Calculated formation energy, density and mean nearest-neighbour distance of crystals of space group Immm

The table below lists the formation energy, density and mean nearest-neighbour distance of 9 crystals of space group Immm, as calculated with PBE in CP2K. It should be kept in mind that the mean atomic mass is determined by the formula, not by the calculations.

\begin{tabular}{lrrrr}
\hline
crystal & mean atomic mass (u) & formation energy (eV/atom) & density (g/cm³) & mean nearest-neighbour distance (Å) \\
\hline
SnBi2Se3 & 128.9 & -0.2474 & 7.433 & 3.07 \\
HfTaSi2 & 103.9 & -0.3842 & 10.316 & 2.64 \\
YSbSe3 & 89.5 & -0.8012 & 5.366 & 2.83 \\
AlSb & 74.4 & 0.0586 & 5.241 & 2.86 \\
ZrNbSi2 & 60.1 & -0.4555 & 5.823 & 2.66 \\
HfSi2SnO8 & 40.1 & -2.3604 & 6.476 & 1.86 \\
Ti2NbCN2 & 38.1 & -1.3466 & 6.220 & 2.15 \\
HfTi3O8 & 37.5 & -3.1445 & 5.582 & 1.97 \\
Ca2CuO3 & 31.9 & -2.1721 & 4.081 & 2.07 \\
\hline
\end{tabular}

Of the crystals listed, SnBi2Se3 has the largest mean nearest-neighbour distance, at 3.07 Å, and HfSi2SnO8 the smallest mean nearest-neighbour distance, at 1.86 Å. A higher formation energy is, for the most part, accompanied by a larger mean nearest-neighbour distance. HfTaSi2 departs from this tendency. Its formation energy is higher than that of YSbSe3 (-0.3842 eV/atom against -0.8012 eV/atom), yet its mean nearest-neighbour distance is smaller (2.64 Å against 2.83 Å).